For 10 crystals of space group I-4m2, the mean nearest-neighbour distance and density were calculated with PBE+D3(BJ). The program used was VASP. The table below shows the results. The mean atomic mass in the table is not a result of the calculations. It follows directly from the chemical formula.

```
crystal	mean nearest-neighbour distance (Å)	density (g/cm³)	mean atomic mass (u)
Pb2CO2	2.169	9.202	91.7
GeSn3C2	2.298	6.334	75.5
Ti2AlPd3Cl2	2.477	5.824	64.1
Cd2HgI3Br3	2.902	5.780	116.2
GeSn2O2	2.194	5.762	68.4
GaIn2SbAs2	2.611	5.522	95.2
In3Sb2P	2.715	5.398	103.2
GaIn2As2P	2.520	5.187	80.0
Al2GaAs3	2.455	4.224	58.1
Ti2GeO2	1.981	4.139	40.1
```

Of all crystals in the table, Cd2HgI3Br3 has the largest mean nearest-neighbour distance and Ti2GeO2 the smallest. Crystals with a higher mean atomic mass mostly have a larger mean nearest-neighbour distance as well. This is a tendency, not a strict rule. Pb2CO2 and Ti2AlPd3Cl2 do not follow this tendency. Pb2CO2 has the higher mean atomic mass (91.7 u against 64.1 u), but its mean nearest-neighbour distance is smaller (2.169 Å against 2.477 Å).

Keep in mind that a calculated crystal is not necessarily one that can be made. Some of the crystals here exist only on paper.